Minimum direct gap and formation energy for crystals that contain titanium

For 11 crystals that contain titanium we ran r2SCAN calculations in GPAW. The table shows the resulting minimum direct gap and formation energy. The mean atomic mass column is not computed by the method. It is fixed by the formula of each crystal.

\begin{tabular}{lrrrr}
\hline
crystal & structure & mean atomic mass (u) & minimum direct gap (eV) & formation energy (eV/atom) \\
\hline
Ti2Si3C5 & P3m1 & 24.00 & 1.49 & -0.2289 \\
SrCaTi2O6 & Imm2 & 31.94 & 2.67 & -3.4152 \\
TiRuO3 & R3c & 39.39 & 0.63 & -2.2139 \\
BaSr2Ti3O9 & P-3m1 & 40.01 & 2.47 & -3.4071 \\
ScTi2AuO6 & I-42m & 43.37 & 1.42 & -2.6365 \\
ZrTiS4 & P-4m2 & 44.56 & 0.59 & -1.3606 \\
SrCaHfTiO6 & F-43m & 45.00 & 3.03 & -3.4619 \\
HfTiO4 & Pmmm & 48.39 & 2.30 & -3.4737 \\
ZrHf2TiO8 & P-42m & 52.01 & 3.90 & -3.6386 \\
Ba2HfTiO6 & Amm2 & 59.70 & 3.44 & -3.5010 \\
HfTiPb2O6 & R3m & 73.68 & 3.13 & -2.6276 \\
\hline
\end{tabular}

On the whole, a larger minimum direct gap goes with a lower formation energy in this table. Expect some exceptions. An example that breaks the pattern: HfTiPb2O6 (minimum direct gap 3.13 eV, formation energy -2.6276 eV/atom) and HfTiO4 (minimum direct gap 2.30 eV, formation energy -3.4737 eV/atom). Although the minimum direct gap of HfTiPb2O6 is larger, its formation energy is higher. A further counterexample: Ti2Si3C5 has a larger minimum direct gap than TiRuO3 (1.49 eV and 0.63 eV), yet the formation energy of Ti2Si3C5 is higher, at -0.2289 eV/atom against -2.2139 eV/atom for TiRuO3.